## A table of band gap, ionisation energy and electron affinity for films with (11-20) faces

For 12 films with (11-20) faces, the band gap, ionisation energy and electron affinity were calculated with PBEsol. The calculations were done in VASP. The table shows the results. The crystal structures had been relaxed with PBE before these calculations.

\begin{tabular}{lrrrrr}
\hline
crystal & crystal structure & film & band gap (eV) & ionisation energy (eV) & electron affinity (eV) \\
\hline
Li2NbBiO6(11-20) & R-3 & 5.3 Å & 1.0 & 6.8 & 5.8 \\
AlInS3(11-20) & R3c & 6.4 Å & 1.2 & 6.1 & 5.0 \\
CdHgSeS(11-20) & – & 9 Å, S at the surface & 1.1 & 5.8 & 4.7 \\
Na3ICl2(11-20) & P-3m1 & 8.5 Å & 3.4 & 5.7 & 2.3 \\
SiGe(11-20) & P-3m1 & 4.0 Å, H-capped & 2.6 & 5.5 & 2.9 \\
AlInP2(11-20) & R3m & 6.1 Å & 0.6 & 5.5 & 4.9 \\
B2PN(11-20) & R3m & 5.8 Å & 1.1 & 5.4 & 4.3 \\
AlInSbAs(11-20) & R3m & 4.4 Å & 1.5 & 5.3 & 3.8 \\
Ge(11-20) & P6\_3/mmc & 8.1 Å, H-capped & 1.3 & 4.6 & 3.4 \\
TiSiC2(11-20) & P6\_3mc & 8.0 Å & 0.9 & 4.4 & 3.5 \\
Sc2SeC(11-20) & R-3m & 3.5 Å & 1.5 & 4.3 & 2.8 \\
BaSrO2(11-20) & – & 8 Å, Ba at the surface & 1.8 & 3.0 & 1.2 \\
\hline
\end{tabular}

Of all crystals in the table, Li2NbBiO6(11-20) has the highest ionisation energy, at 6.8 eV. BaSrO2(11-20) has the lowest ionisation energy, at 3.0 eV. The electron affinity and the ionisation energy seem to rise together. There may be exceptions to this. One exception can be seen when AlInSbAs(11-20) is compared with Na3ICl2(11-20). AlInSbAs(11-20) has the larger electron affinity, 3.8 eV against 2.3 eV. But its ionisation energy is lower, 5.3 eV against 5.7 eV.